We calculated the ionisation energy, energy above the bulk, electron affinity and band gap of 12 sheets that contain hydrogen with r2SCAN+D3(BJ), using VASP. The results are collected in the table.

```json
[
  {"crystal": "SiH", "form": "2 layers", "ionisation energy (eV)": 5.29, "energy above the bulk (J/m²)": 0.175, "electron affinity (eV)": 2.915, "band gap (eV)": 2.4},
  {"crystal": "MgAl2H8", "form": "2 layers", "ionisation energy (eV)": 8.14, "energy above the bulk (J/m²)": 0.405, "electron affinity (eV)": 2.800, "band gap (eV)": 5.3},
  {"crystal": "CdH2O2", "form": "4 layers", "ionisation energy (eV)": 4.48, "energy above the bulk (J/m²)": 0.615, "electron affinity (eV)": 2.087, "band gap (eV)": 2.4},
  {"crystal": "SnH4N2F2", "form": "single layer", "ionisation energy (eV)": 6.26, "energy above the bulk (J/m²)": 0.519, "electron affinity (eV)": 1.923, "band gap (eV)": 4.3},
  {"crystal": "ZnCdH4O4", "form": "single layer", "ionisation energy (eV)": 4.31, "energy above the bulk (J/m²)": 0.606, "electron affinity (eV)": 1.459, "band gap (eV)": 2.8},
  {"crystal": "MgCdH4O4", "form": "single layer", "ionisation energy (eV)": 4.41, "energy above the bulk (J/m²)": 0.615, "electron affinity (eV)": 1.196, "band gap (eV)": 3.2},
  {"crystal": "LiHO", "form": "single layer", "ionisation energy (eV)": 5.41, "energy above the bulk (J/m²)": 0.435, "electron affinity (eV)": 0.708, "band gap (eV)": 4.7},
  {"crystal": "AlHO2", "form": "3 layers", "ionisation energy (eV)": 5.90, "energy above the bulk (J/m²)": 1.093, "electron affinity (eV)": 0.695, "band gap (eV)": 5.2},
  {"crystal": "ScHO2", "form": "single layer", "ionisation energy (eV)": 5.42, "energy above the bulk (J/m²)": 0.915, "electron affinity (eV)": 0.689, "band gap (eV)": 4.7},
  {"crystal": "CaH2O2", "form": "3 layers", "ionisation energy (eV)": 5.09, "energy above the bulk (J/m²)": 0.529, "electron affinity (eV)": 0.615, "band gap (eV)": 4.5},
  {"crystal": "MgH2O2", "form": "2 layers", "ionisation energy (eV)": 4.67, "energy above the bulk (J/m²)": 0.670, "electron affinity (eV)": 0.586, "band gap (eV)": 4.1},
  {"crystal": "Mg2H2O3", "form": "2 layers", "ionisation energy (eV)": 3.99, "energy above the bulk (J/m²)": 0.606, "electron affinity (eV)": 0.544, "band gap (eV)": 3.4}
]
```

The 3 crystals that contain cadmium have a mean band gap of 2.8 eV. For the others, the mean is 4.3 eV. If one sorts the crystals by band gap, the ionisation energy mostly increases along with it: a larger band gap tends to come with a higher ionisation energy. The tendency does not hold for Mg2H2O3 and SiH. With 3.4 eV against 2.4 eV, Mg2H2O3 has the larger band gap, but with 3.99 eV against 5.29 eV, its ionisation energy is lower. We also find the tendency broken for LiHO relative to SnH4N2F2. Even though the band gap of LiHO is larger (4.7 eV, against 4.3 eV for SnH4N2F2), the computed ionisation energy of LiHO, 5.41 eV, is lower than the 6.26 eV obtained for SnH4N2F2.